The effective electron mass, volume per atom, density and effective hole mass of crystals of three elements

The table lists 10 crystals of three elements with their effective electron mass, volume per atom, density and effective hole mass. All values were calculated with LAK in VASP.

| crystal | electron mass (mₑ) | volume per atom (Å³) | density (g/cm³) | hole mass (mₑ) |
|---|---|---|---|---|
| Ga3In2As5 (Imm2) | 0.03 | 26.3 | 5.14 | 0.09 |
| CsZnSb (P-6m2) | 0.07 | 38.3 | 4.62 | 0.13 |
| Al2SbAs (P-4m2) | 0.19 | 27.0 | 3.85 | 0.23 |
| YGaN2 (R-3m) | 0.45 | 12.3 | 6.32 | 0.74 |
| LiAlSe2 (R3m) | 0.22 | 23.6 | 3.38 | 0.80 |
| LaScO3 (R-3c) | 1.23 | 13.7 | 5.61 | 0.90 |
| GdScO3 (P3m1) | 1.05 | 13.1 | 6.35 | 0.97 |
| Cs2NaI3 (P-3m1) | 0.35 | 49.4 | 3.75 | 1.40 |
| LuTaO4 (P2/c) | 2.23 | 12.2 | 9.50 | 2.26 |
| LaTaO4 (P-4m2) | 0.91 | 13.0 | 8.20 | 4.34 |

In general, a larger volume per atom goes with a lower density. An exception to the trend: CsZnSb has a larger volume per atom than LiAlSe2 (38.3 Å³ against 23.6 Å³), but a higher density (4.62 g/cm³ against 3.38 g/cm³). The higher density of CsZnSb comes from its heavier atoms. Their mean mass is 106.7 u, against 48.0 u for LiAlSe2. This outweighs the larger volume per atom of CsZnSb. The 4 crystals that contain oxygen have a mean density of 7.42 g/cm³. The others have a mean of 4.51 g/cm³.